Calculated mean nearest-neighbour distance, formation energy and density of crystals of space group P2/m

Here are the mean nearest-neighbour distance, formation energy and density of 11 crystals of space group P2/m, as obtained from LDA calculations with VASP 6.6.1. The mean atomic mass is given by the composition, so it does not come out of the calculations.

| crystal | mean atomic mass (u) | mean nearest-neighbour distance (Å) | formation energy (eV/atom) | density (g/cm³) |
|---|---|---|---|---|
| CoPtRu2Si8 | 56.7 | 2.34 | -0.45 | 6.6 |
| ReMoTe2C2 | 93.6 | 2.24 | 0.84 | 9.2 |
| YScAl2N4 | 30.5 | 2.13 | -1.74 | 4.9 |
| GeSn3 | 107.2 | 2.65 | 0.04 | 5.8 |
| YScB2N4 | 26.4 | 1.84 | -0.65 | 4.6 |
| YScIn2N4 | 52.4 | 2.29 | -1.09 | 7.0 |
| TiSnSe4 | 80.4 | 2.57 | -0.68 | 5.9 |
| CoRhRu2 | 91.0 | 2.59 | 0.12 | 12.2 |
| CuSbBr4 | 84.2 | 2.61 | -0.71 | 5.3 |
| CoPdRu2Si8 | 49.3 | 2.34 | -0.40 | 5.7 |
| YScGa2N4 | 41.2 | 2.17 | -1.19 | 6.3 |

- There is a tendency for the formation energy to be higher where the mean atomic mass is higher.
- Compare CuSbBr4 with CoPdRu2Si8: at 84.2 u against 49.3 u, the mean atomic mass of CuSbBr4 is higher, while its formation energy of -0.71 eV/atom is lower than the -0.40 eV/atom of CoPdRu2Si8.
- The same happens with YScIn2N4 and YScB2N4. Although YScIn2N4 has the higher mean atomic mass, 52.4 u against 26.4 u, its formation energy of -1.09 eV/atom is lower than that of YScB2N4, which is -0.65 eV/atom.
- ReMoTe2C2 has the highest formation energy in the table at 0.84 eV/atom, and YScAl2N4 the lowest formation energy at -1.74 eV/atom.
- For the 4 crystals that contain yttrium, the mean formation energy comes to -1.17 eV/atom, compared with -0.18 eV/atom for all other entries.